# Data for manganese vacancies: calculated maximum atomic spin moment, density of states near the Fermi level and defect formation energy

The following data cover 9 manganese vacancies. For each, the table gives the maximum atomic spin moment, density of states near the Fermi level and defect formation energy, calculated with PBE in GPAW 26.7.0.

| crystal | crystal structure | defect | max. spin moment of an atom (μB) | DOS within 0.4 eV of the Fermi level (states/eV per atom) | defect formation energy (eV) |
|---|---|---|---|---|---|
| NbMn2Al | Heusler | Mn vacancy, cell of 31 atoms | 1.87 | 0.719 | 1.336 |
| MnNi | CsCl type | Mn vacancy, cell of 31 atoms | 3.45 | 0.671 | 1.402 |
| Mn4Se7S | R3 | Mn vacancy (next to 6 Se), cell of 23 atoms | 1.47 | 0.631 | 0.941 |
| MnGa4 | Im-3m | Mn vacancy, cell of 29 atoms | 1.22 | 0.419 | 2.274 |
| MnZn | CsCl type | Mn vacancy, cell of 31 atoms | 3.48 | 0.576 | 0.496 |
| MnPtSb | half-Heusler | Mn vacancy, cell of 23 atoms | 3.71 | 0.412 | 0.686 |
| MnAuSn | half-Heusler | Mn vacancy, cell of 23 atoms | 3.85 | 0.393 | 0.302 |
| Mn2CoCuSb2 | R3m | Mn vacancy (4-fold site), cell of 23 atoms | 3.57 | 0.435 | 0.185 |
| Mn2Al2GaGe | P4mm | Mn vacancy, cell of 23 atoms | 2.22 | 0.467 | 1.360 |

The defect formation energy ranges from 0.185 eV for the Mn vacancy in Mn2CoCuSb2 to 2.274 eV for the Mn vacancy in MnGa4. The maximum atomic spin moment and the defect formation energy tend to run in opposite directions here. Where the maximum atomic spin moment is larger, the defect formation energy is mostly lower. The Mn vacancy in MnNi and the Mn vacancy in Mn4Se7S show an exception. The maximum atomic spin moment is larger for the Mn vacancy in MnNi (3.45 μB, against 1.47 μB for the Mn vacancy in Mn4Se7S), yet the defect formation energy of the Mn vacancy in MnNi is higher: 1.402 eV against 0.941 eV. Although the maximum atomic spin moment of the Mn vacancy in MnNi (3.45 μB) is close to that of the Mn vacancy in MnZn (3.48 μB), their defect formation energies are well apart, at 1.402 eV and 0.496 eV.

The defects are treated as neutral, and the pure elements serve as the source and sink of the exchanged atoms.